## Calculated formation energy and mean nearest-neighbour distance for crystals of three elements

This table gives calculated formation energy and mean nearest-neighbour distance of 13 crystals of three elements. The calculations were done with PBEsol in SIESTA.

| crystal | structure | formation energy (eV/atom) | mean nearest-neighbour distance (Å) |
|---|---|---|---|
| CaLaBi | Cmm2 | -0.7394 | 3.24 |
| Li3SbTe4 | Pm-3m | -0.2896 | 2.96 |
| Ag6SiSb | Pmm2 | 0.0775 | 2.84 |
| HfTiGe2 | Pmn2_1 | -0.6834 | 2.62 |
| Rb2WCl6 | Fm-3m | -1.5380 | 2.62 |
| LaCu2Si2 | I4/mmm | -0.6068 | 2.55 |
| KGaS2 | I-42d | -1.1566 | 2.50 |
| Co3NiGe4 | R3 | -0.2316 | 2.38 |
| AlW4S8 | F-43m | -0.9369 | 2.33 |
| Cu3IO | Pm-3m | -0.0812 | 2.26 |
| LaCo2B2 | I4/mmm | -0.5186 | 2.19 |
| TiTaC | P3m1 | -0.6775 | 2.14 |
| NaMgF3 | Cmcm | -3.3328 | 2.06 |

Knowing the mean nearest-neighbour distance of a crystal in this table says little about its formation energy.